A table of maximum atomic spin moment and gap between filled and empty levels for point defects in crystals that contain manganese

For this exercise we took 6 point defects in crystals that contain manganese and calculated their maximum atomic spin moment and gap between filled and empty levels with rev-vdW-DF2, using VASP. The results are in the table.

```
crystal	crystal structure	defect	max. spin moment of an atom (μB)	gap between filled and empty levels (eV)
MnBi2Te4	R-3m	Mn vacancy, +3% biaxial strain in the (0001) plane, cell of 27 atoms	3.97	0.000
MnNiP2S6	C2	S vacancy (site 2 of 3), cell of 29 atoms	4.05	0.038
MnBi2Te2S2	R3m	12.5% Sn	4.14	0.000
MnPS3	C2/m	Zn-doped, cell of 30 atoms	4.18	0.850
MnC2S2N2	P-1	S vacancy, cell of 27 atoms	4.25	0.876
MnH2O2	C2/m	Bi-doped, cell of 30 atoms	4.47	0.100
```

Of all the crystals, Bi-doped MnH2O2 had the largest maximum atomic spin moment (4.47 μB), while the Mn vacancy in MnBi2Te4 had the smallest (3.97 μB). When we sorted the crystals by gap between filled and empty levels, the maximum atomic spin moment mostly rose along with it: where the gap between filled and empty levels was larger, the maximum atomic spin moment was usually larger too. The trend breaks for the S vacancy in MnNiP2S6 and MnBi2Te2S2 with 12.5% Sn. Although the gap between filled and empty levels of the S vacancy in MnNiP2S6 is larger (0.038 eV, compared with 0.000 eV for MnBi2Te2S2 with 12.5% Sn), the maximum atomic spin moment of the S vacancy in MnNiP2S6 is smaller (4.05 μB, compared with 4.14 μB).